Calculated electron affinity and ionisation energy for sheets that contain tin

The table lists electron affinity and ionisation energy for 13 sheets that contain tin, calculated at the LDA level with GPAW. All crystal structures are those relaxed with r2SCAN+D3(BJ) before the present runs.

| crystal | form | electron affinity (eV) | ionisation energy (eV) |
|---|---|---|---|
| SnH4N2F2 | 2 layers | 2.750 | 6.126 |
| SnO | 3 layers | 4.029 | 4.557 |
| Pt2SnSe4S2 | 2 layers | 4.761 | 5.936 |
| PtSnSe2S2 | 2 layers | 5.022 | 6.061 |
| PtSnS4 | 2 layers | 5.298 | 6.197 |
| Sn2SeS3 | 2 layers | 5.385 | 6.280 |
| SnSeS | 2 layers | 5.562 | 6.291 |
| Sn3Se4S2 | 2 layers | 5.562 | 6.263 |
| HfSn2Se5S | single layer | 5.755 | 6.041 |
| HfSn2S6 | 2 layers | 5.933 | 6.725 |
| ZrSn2S6 | 2 layers | 5.976 | 6.765 |
| ZrSnS4 | 2 layers | 6.701 | 6.725 |
| SnF4 | single layer | 6.756 | 10.931 |

SnF4 has the largest electron affinity in the table (6.756 eV), and SnH4N2F2 has the smallest electron affinity (2.750 eV). Where the ionisation energy is higher, the electron affinity is mostly larger too. Compare PtSnS4 with HfSn2Se5S: the ionisation energy is 6.197 eV against 6.041 eV, while the electron affinity is 5.298 eV against 5.755 eV, so the electron affinity of PtSnS4 is smaller despite its higher ionisation energy. SnH4N2F2 is also an exception: its ionisation energy of 6.126 eV is higher than the 5.936 eV of Pt2SnSe4S2, yet its electron affinity of 2.750 eV is smaller than that of Pt2SnSe4S2 (4.761 eV). Averaged over the 10 crystals that contain sulfur, the electron affinity is 5.596 eV, compared with 4.512 eV for the rest.